I used VASP 6.6.1 with PBEsol to calculate the change in volume per atom and maximum gap near the Fermi level of the 10 point defects in crystals that contain oxygen in this table.

| crystal | crystal structure | defect | change in volume (%) | max. gap near the Fermi level (eV) |
|---|---|---|---|---|
| BeO | P4_2/mnm | B-doped, cell of 32 atoms | 1.50 | 6.72 |
| Sc2Si2O7 | C2/m | Pb-doped, cell of 33 atoms | 2.62 | 3.14 |
| SnSiO4 | C222_1 | Ta-doped, cell of 24 atoms | 7.97 | 3.06 |
| Si3Bi2O9 | P6_3/m | Se-doped, cell of 28 atoms | 8.18 | 2.84 |
| HfSn3O8 | P2/m | In-doped, cell of 24 atoms | 1.49 | 1.75 |
| Rb3CuO2 | P2_1/c | Cs-doped, cell of 24 atoms | 1.00 | 1.52 |
| Si2GeSnO8 | Cmm2 | 12.5% H | 4.55 | 1.35 |
| MgV2O6 | C2/m | 16.7% N | 4.39 | 1.06 |
| ZnO | zinc blende | Br-doped, cell of 32 atoms | 5.10 | 0.55 |
| Mn3O4 | I4_1/amd | Fe-doped, cell of 28 atoms | −1.01 | 0.23 |

The change in volume per atom ranges from −1.01 % for Fe-doped Mn3O4 to 8.18 % for Se-doped Si3Bi2O9. The change in volume per atom and the maximum gap near the Fermi level do not appear to be related in any clear way here. For B-doped BeO I get a change in volume per atom of 1.50 % and for In-doped HfSn3O8 one of 1.49 %, so nearly the same. Their maximum gaps near the Fermi level, 6.72 eV and 1.75 eV, are clearly apart.